Maximum atomic spin moments across crystals of space group Imma

This page collects the calculated maximum atomic spin moments of 8 crystals of space group Imma, obtained with r2SCAN in the unnamed plane-wave code. The structures were relaxed beforehand with PBE, a different method. The mean atomic mass is not a calculated result but follows from the formula.

```
crystal,mean atomic mass (u),max. spin moment of an atom (μB)
VCrSe4,70,2.77
ZnFeNiO4,35,2.62
Co2RuO4,40,2.35
SrRuO3,47,1.14
VSnS4,50,1.14
ZnCoNiO4,35,1.02
ReSnS4,72,0.54
AlCuSnO4,39,0.12
```

The largest maximum atomic spin moment belongs to VCrSe4 at 2.77 μB, the smallest maximum atomic spin moment to AlCuSnO4 at 0.12 μB. Across these crystals, mean atomic mass and maximum atomic spin moment do not follow each other in any clear way.